### Films that contain magnesium: minimum direct gap, ionisation energy, mean nearest-neighbour distance and surface energy

This table lists the minimum direct gap, ionisation energy, mean nearest-neighbour distance and surface energy of 14 films that contain magnesium, which I calculated with r2SCAN in the unnamed plane-wave code.

| crystal | crystal structure | film | minimum direct gap (eV) | ionisation energy (eV) | mean nearest-neighbour distance (Å) | surface energy (J/m²) |
|---|---|---|---|---|---|---|
| Mg2C(111) | antifluorite | 15.7 Å | 1.09 | 3.0 | 2.3457 | 1.0 |
| MgZn2N2(10-11) | P-3m1 | 10.2 Å | 0.54 | 3.8 | 2.0478 | 1.1 |
| MgZn2P2(11-20) | P-3m1 | 7.8 Å | 1.41 | 4.8 | 2.4252 | 0.9 |
| MgGeN2(11-20) | P3m1 | 12.8 Å | 1.06 | 4.8 | 1.8547 | 1.2 |
| MgZnTe2(110) | I-42d | 11.1 Å | 2.65 | 5.8 | 2.6506 | 0.3 |
| MgZn2Cd3O6(10-10) | P31m | 15.2 Å | 1.14 | 5.8 | 1.9964 | 0.8 |
| Mg2ZnCdO4(11-20) | P3m1 | 6.6 Å | 2.19 | 5.9 | 1.9391 | 1.2 |
| Mg2Cd2HgTeSe4(100) | C2 | 4.8 Å | 1.65 | 5.9 | 2.5262 | 0.6 |
| MgZn3O4(010) | Cm | 8.1 Å | 2.18 | 6.0 | 1.9164 | 1.3 |
| Mg3Zn2CdO6(10-10) | P31m | 10.0 Å | 2.25 | 6.1 | 1.9435 | 1.3 |
| MgZn2O3(010) | Imm2 | 9.8 Å | 2.29 | 6.3 | 1.9193 | 1.2 |
| MgZn4S5(11-20) | R3m | 7.8 Å | 3.25 | 6.4 | 2.2855 | 0.5 |
| Mg2CdSeS2(100) | Cmc2_1 | 18.5 Å | 3.07 | 6.4 | 2.4567 | 0.6 |
| BaMgF4(010) | Cmc2_1 | 7.3 Å | 7.66 | 8.7 | 2.0779 | 0.4 |

In this table BaMgF4(010) reaches the largest minimum direct gap, 7.66 eV, while MgZn2N2(10-11) has the smallest minimum direct gap, 0.54 eV. Most crystals with a larger minimum direct gap also come out with a higher ionisation energy. Against this tendency, the ionisation energy of MgZnTe2(110) (5.8 eV) is lower than that of MgZn3O4(010) (6.0 eV), although MgZnTe2(110) has a larger minimum direct gap (2.65 eV against 2.18 eV).